The table lists the volume per atom, density and minimum direct gap of 7 crystals that contain hydrogen, calculated with PBE in ABINIT 10.8.3.

```
crystal,structure,volume per atom (Å³),density (g/cm³),minimum direct gap (eV)
Mg3SbH3,Pm-3m,20.67,2.3,1.52
K2PtH6,Fm-3m,15.51,3.3,4.13
NaAlH4,I4_1/a,11.71,1.3,4.68
Mg3BiH3,Pm-3m,21.74,3.1,1.36
Mg3AsH3,Pm-3m,17.19,2.1,2.17
CaH2,fluorite,13.31,1.8,2.87
AlH3,Pnnm,9.82,1.3,3.30
```

The minimum direct gap mostly falls as the volume per atom rises: a larger volume per atom tends to come with a smaller minimum direct gap. The trend fails for K2PtH6 against CaH2. With the larger volume per atom (15.51 Å³ against 13.31 Å³), K2PtH6 has the larger minimum direct gap (4.13 eV against 2.87 eV). The largest minimum direct gap belongs to NaAlH4 (4.68 eV), the smallest to Mg3BiH3 (1.36 eV).